**Degree of spin polarisation near the Fermi level, net spin moment per atom and density of states near the Fermi level of crystals that contain oxygen**

Below are the degree of spin polarisation near the Fermi level, net spin moment per atom and density of states near the Fermi level of 14 crystals that contain oxygen. The calculations used PBE as implemented in GPAW. Before the calculations, each structure was relaxed using PBEsol. No calculation is needed for the mean atomic mass, since the formula determines it.

```
crystal,degree of spin polarisation (%),net moment per atom (μB),mean atomic mass (u),DOS within 0.2 eV of the Fermi level (states/eV per atom)
TaRuPb2O6 (P4/mmm),30.6,0.07,79.2,0.3
Ba2CaOsO6 (Fm-3m),75.9,0.18,60.1,0.5
La2InRuO6 (I4/m),99.0,0.10,59.0,0.5
Sr2CuWO6 (Fm-3m),96.3,0.10,51.9,0.2
Ba2MnFeO6 (P4/mmm),48.1,0.67,48.1,0.3
BaYMnCuO5 (P4mm),68.7,0.41,47.2,0.2
CdNi3O4 (Pm-3m),31.7,0.73,44.1,0.4
Fe2SO (R-3m),40.1,1.62,39.9,1.0
VSbO4 (I-4m2),70.5,0.31,39.4,0.3
Ti3InO6 (R3),56.2,0.28,35.4,0.5
NbVO4 (Cmmm),82.7,0.30,34.6,0.5
Ti3GaO6 (R3),13.3,0.10,30.9,0.6
Ti2MnCoO6 (R3),97.0,0.20,30.6,0.4
TiHClO (Pmm2),3.6,0.27,25.1,0.4
```

The net spin moment per atom ranges from 0.07 μB for TaRuPb2O6 to 1.62 μB for Fe2SO. No clear trend links the mean atomic mass to the net spin moment per atom across these crystals. Fe2SO and VSbO4 have nearly the same mean atomic mass, 39.9 u and 39.4 u, but clearly different net spin moments per atom: 1.62 μB and 0.31 μB.